Crystals of space group P-62m: calculated formation energy and net spin moment per atom

This table holds the formation energy and net spin moment per atom that I calculated for 17 crystals of space group P-62m. The calculations were done with PBE in VASP 6.6.1.

| crystal | formation energy (eV/atom) | net moment per atom (μB) |
|---|---|---|
| Mn3Zn9B5 | 0.33 | 0.350 |
| Co6Pb5B2 | 0.15 | 0.000 |
| Co9Rh2Ir | 0.05 | 1.410 |
| Mg3Zn9CoSi5 | 0.03 | 0.000 |
| Mg3MnAl9Si5 | −0.09 | 0.000 |
| Mg3Al9FeAs5 | −0.18 | 0.000 |
| TaFePt | −0.27 | 0.687 |
| CrFePd2P2 | −0.28 | 0.839 |
| MnPtGe | −0.29 | 1.108 |
| Ti10Co3Sb3 | −0.29 | 0.000 |
| Ti3Cr7Si6 | −0.45 | 0.374 |
| YNi3Sn2 | −0.45 | 0.000 |
| TaCrCo2B2 | −0.46 | 0.341 |
| La2Zn3Ni3Si3 | −0.46 | 0.000 |
| Co2NiRhP2 | −0.46 | 0.135 |
| TiCrCo2B2 | −0.53 | 0.174 |
| V2Mn2P2C | −0.57 | 0.533 |

Within this set, the formation energy does not follow the net spin moment per atom in any recognizable manner. Among the entries, 3 crystals contain magnesium. Their mean net spin moment per atom comes to 0.000 μB, while the remaining crystals give 0.425 μB.